## Computed distance to the site's neighbours and substitution energy, point defects in crystals that contain lead

This table gives calculated distance to the site's neighbours and substitution energy of 16 point defects in crystals that contain lead. The calculations were done with PBE in VASP.

```
crystal     crystal structure                      defect  mean distance to neighbours (Å)  substitution energy (eV)
SiPbC2                  P-4m2  Ge-doped, cell of 32 atoms                             2.04                       1.1
ZrTiPb2O6                Pmm2   N-doped, cell of 30 atoms                             2.19                       5.0
Si5PbC6                  P3m1   P-doped, cell of 36 atoms                             2.23                       1.1
Cs2PbCl6                Fm-3m  Ga-doped, cell of 36 atoms                             2.39                       0.1
Si5Pb                    P3m1  Ga-doped, cell of 24 atoms                             2.40                      -1.4
ZrFe2PbO6                  R3  Ca-doped, cell of 40 atoms                             2.42                      -4.4
Zn3Sn2PbP6              P-4m2   S-doped, cell of 24 atoms                             2.56                      -0.2
SiPb                 wurtzite  In-doped, cell of 36 atoms                             2.63                      -0.3
MgPbSeS                   R3m  As-doped, cell of 28 atoms                             2.80                       1.9
Sn2Pb3SeS4                 Cm  Ga-doped, cell of 30 atoms                             2.90                       0.7
Sn2Pb2SeS3                R3m  As-doped, cell of 32 atoms                             2.92                       1.1
InPbTe2                  R-3m  Zn-doped, cell of 28 atoms                             2.97                       0.3
Li2CdPb               Heusler  In-doped, cell of 32 atoms                             3.00                      -0.1
SnPbSeS                  Pmm2  Cl-doped, cell of 32 atoms                             3.14                      -0.2
Pb3TeSeS                 P3m1  Bi-doped, cell of 24 atoms                             3.22                       1.7
Ca4Ag2PbBi               R-3m  Zn-doped, cell of 32 atoms                             3.54                       0.0
```

No crystal in the table exceeds the substitution energy of N-doped ZrTiPb2O6, 5.0 eV, and none falls below that of Ca-doped ZrFe2PbO6, -4.4 eV. Substitution energy and distance to the site's neighbours do not appear to be linked in any clear way here.